## Results for crystals of three elements: volume per atom, minimum optical phonon frequency and longitudinal speed of sound

Here you'll find 9 crystals of three elements. For each, the volume per atom, minimum optical phonon frequency and longitudinal speed of sound were calculated with PET-MAD-S 1.6 in UPET.

```
crystal	structure	volume per atom (Å³)	min. optical phonon at Γ (cm⁻¹)	longitudinal speed of sound (km/s)
B8PN7	Cm	6.52	304.94	14.80
TiNbN2	Pmm2	10.25	254.51	8.91
Hf3Si3N8	R-3m	10.73	-80.21	7.59
Sc4GaN5	C2/m	10.95	108.84	9.01
Sc4InN5	I4/m	11.58	173.65	8.47
ZrNb3C4	Pmmm	11.66	109.56	8.22
TaSiC2	R3m	12.22	179.66	6.65
ScBS3	R-3c	19.29	89.77	6.94
NbMoTe3	P2_1/m	24.57	65.16	3.64
```

The largest volume per atom in the table belongs to NbMoTe3, at 24.57 Å³, and the smallest volume per atom belongs to B8PN7, at 6.52 Å³. There is a general tendency here: the longitudinal speed of sound is mostly lower where the volume per atom is larger. Compare Sc4InN5 with Hf3Si3N8. Although the volume per atom of Sc4InN5 is larger (11.58 Å³ against 10.73 Å³), its longitudinal speed of sound is higher, at 8.47 km/s against 7.59 km/s. On average, the volume per atom is 10.01 Å³ for the 5 crystals that contain nitrogen and 16.93 Å³ for the rest.

Imaginary phonon frequencies are written as negative values below. Their presence means this form of the structure isn't stable.